# Computed density, mean nearest-neighbour distance and band gap of crystals that contain sulfur

I ran HSE06+D3(BJ) calculations in the unnamed code for 9 crystals that contain sulfur, and the table gives the resulting density, mean nearest-neighbour distance and band gap. For clarity, the mean atomic mass is derived from the formula and is not a calculated result.

\begin{tabular}{lrrrrr}
\hline
crystal & structure & density (g/cm³) & mean nearest-neighbour distance (Å) & band gap (eV) & mean atomic mass (u) \\
\hline
Ga2Se3S2 & Cm & 4.7 & 2.37 & 1.6 & 63 \\
Hf3SeS5 & R3 & 6.6 & 2.54 & 1.4 & 86 \\
SnS2 & P4\_2/nmc & 4.1 & 2.40 & 2.1 & 61 \\
HC5SIO & P2\_1/c & 2.7 & 1.39 & 1.8 & 26 \\
ZrHf3S8 & P-3m1 & 5.7 & 2.53 & 1.5 & 74 \\
ZrTiS6 & Pm & 3.7 & 2.28 & 1.4 & 41 \\
Te2S & Fmmm & 5.7 & 2.70 & 0.0 & 96 \\
SiS2 & P4\_2/nmc & 2.5 & 2.14 & 2.5 & 31 \\
GeS2 & P4\_2/nmc & 3.5 & 2.22 & 2.4 & 46 \\
\hline
\end{tabular}

The mean nearest-neighbour distance ranges from 1.39 Å for HC5SIO to 2.70 Å for Te2S. Crystals with a higher mean atomic mass tend to have a larger mean nearest-neighbour distance as well, although the trend is not strict. One departure from the trend: Ga2Se3S2 has a higher mean atomic mass than SnS2 (63 u versus 61 u), while its mean nearest-neighbour distance is smaller (2.37 Å versus 2.40 Å). The mean nearest-neighbour distance rises at every step of the series SiS2 2.14 Å, GeS2 2.22 Å, SnS2 2.40 Å, in which one element descends its group.